The table lists the estimated Vickers hardness, lattice parameter a and Poisson's ratio of 12 crystals of space group P-43m. All values were calculated with PET-OMat-S+D3(BJ) in UPET 0.3.1.

```
crystal   estimated Vickers hardness (GPa)  a (Å)  Poisson's ratio
GaIn3Sb4                              2.82   6.44           0.3128
In4Sb3P                               3.03   6.39           0.3114
Ga3InSb4                              3.75   6.23           0.2748
In4SbP3                               4.05   6.06           0.2927
GaAl3As4                              5.99   5.67           0.2659
Ga3AlAs4                              6.00   5.68           0.2554
Al4As3P                               6.18   5.61           0.2718
Al4AsP3                               6.80   5.50           0.2732
AlIn3N4                              10.46   4.85           0.2900
Al3InN4                              14.96   4.53           0.2686
SiSn3C4                              15.23   4.86           0.2243
Si3SnC4                              22.85   4.52           0.1827
```

Poisson's ratio and estimated Vickers hardness mostly run in opposite directions. A higher Poisson's ratio usually comes with a lower estimated Vickers hardness. Compare AlIn3N4 with GaAl3As4. The Poisson's ratio of AlIn3N4 is higher, at 0.2900 against 0.2659. But its estimated Vickers hardness is higher, at 10.46 GPa against 5.99 GPa. Another exception involves Al4AsP3 and Ga3AlAs4. Al4AsP3 has the higher Poisson's ratio, with 0.2732 compared with 0.2554 for Ga3AlAs4. Even so, its estimated Vickers hardness of 6.80 GPa is higher than the 6.00 GPa of Ga3AlAs4.